# Crystals that contain iodine: Young's modulus, mean nearest-neighbour distance and maximum zone-centre phonon frequency without LO shift

Each of the 11 crystals that contain iodine in this table has its Young's modulus, mean nearest-neighbour distance and maximum zone-centre phonon frequency without LO shift given, calculated with PET-OMat-S+D3(BJ) in UPET.

```
crystal	Young's modulus (GPa)	mean nearest-neighbour distance (Å)	max. phonon at Γ, no LO shift (cm⁻¹)
KBaI3 (R-3)	6.5	3.4216	113
Be2PI (P3m1)	51.9	2.1775	688
TiPbI6 (R3)	17.0	2.8108	184
Sb4S4I3Br (Pm)	31.0	2.6987	313
BiSbS2I2 (Pmn2_1)	27.9	2.7740	310
BiSbSe2I2 (Pmn2_1)	27.1	2.8734	205
Cd2AsI (R3m)	18.2	2.6817	207
Sb2S2IBr (Pmn2_1)	29.6	2.6836	314
BiSbI6 (R3)	17.6	3.0389	152
Be2SbI (P3m1)	48.2	2.4088	551
MgCdI4 (C2/m)	24.3	2.9355	231
```

Crystals with a higher maximum zone-centre phonon frequency without LO shift mostly have a higher Young's modulus too. Compare TiPbI6 and BiSbI6. The maximum zone-centre phonon frequency without LO shift of TiPbI6 is higher, 184 cm⁻¹ against 152 cm⁻¹, but its Young's modulus is lower: 17.0 GPa against 17.6 GPa.